Listed here are 8 scandium-doped crystals, each with its change in volume per atom, distance to the site's neighbours and substitution energy as calculated in the unnamed plane-wave code at the r2SCAN+D3(BJ)-ATM level.

```
crystal     crystal structure                      defect  change in volume (%)  mean distance to neighbours (Å)  substitution energy (eV)
Cu2ZnSnSe4                I-4  Sc-doped, cell of 40 atoms                −0.258                             2.57                    −2.759
AlAgS2                   P3m1  Sc-doped, cell of 36 atoms                 1.484                             2.55                    −2.059
ZrB2                   P6/mmm  Sc-doped, cell of 54 atoms                −0.168                             2.53                     0.098
TiB2                   P6/mmm  Sc-doped, cell of 24 atoms                 1.971                             2.41                     0.681
CaAl2O4                P2_1/m  Sc-doped, cell of 28 atoms                −1.043                             2.38                     1.683
YTaO4                    P2/c  Sc-doped, cell of 24 atoms                −1.386                             2.32                     0.953
NbSiC2                   P3m1  Sc-doped, cell of 32 atoms                 0.597                             2.14                    −0.126
CaClF                P6_3/mmc  Sc-doped, cell of 24 atoms                −0.434                             2.12                     2.187
```

Looking at the substitution energy, the values span from −2.759 eV for Sc-doped Cu2ZnSnSe4 to 2.187 eV for Sc-doped CaClF. There is a general tendency for the distance to the site's neighbours to be smaller in crystals whose substitution energy is higher, with some exceptions. The tendency does not hold for Sc-doped TiB2 and Sc-doped NbSiC2. Although the substitution energy of Sc-doped TiB2 is higher (0.681 eV against −0.126 eV), its distance to the site's neighbours is larger than that of Sc-doped NbSiC2 (2.41 Å against 2.14 Å). The defect energies are for neutral defects, with the atoms exchanged with the pure elements.